**Crystals that contain gold, computed densities of states near the Fermi level**

Calculations with optB88-vdW in CP2K 2026.2 gave densities of states near the Fermi level for 11 crystals that contain gold. The results are listed below. The structures used here come from a relaxation with r2SCAN. That step came first. No calculation is needed for the mean atomic mass. The formula gives it.

| crystal | structure | mean atomic mass (u) | DOS within 0.2 eV of the Fermi level (states/eV per atom) |
|---|---|---|---|
| LiAgAuSn | F-43m | 108 | 0.23 |
| LiZnAuSn | F-43m | 97 | 0.25 |
| LiCdAuSn | F-43m | 109 | 0.26 |
| InAg7AuSn | Pm | 119 | 0.31 |
| AgAuPd4Sn4 | Pm | 121 | 0.34 |
| In2Au | P4/mmm | 142 | 0.36 |
| In2Ag2Au3Sn3 | Pm | 139 | 0.39 |
| Sc3AuRu2 | P4/mmm | 89 | 0.41 |
| AuSn4 | Ccce | 134 | 0.44 |
| LiInAuSn | F-43m | 109 | 0.46 |
| Nb8Au | I4/mmm | 104 | 0.89 |

Nb8Au has the highest density of states near the Fermi level in the table, 0.89 states/eV per atom. The lowest density of states near the Fermi level belongs to LiAgAuSn, with 0.23 states/eV per atom. Here the density of states near the Fermi level says little about the mean atomic mass. No clear trend is seen. For the 8 crystals that contain tin, the density of states near the Fermi level averages 0.34 states/eV per atom. For the remaining crystals it averages 0.55 states/eV per atom.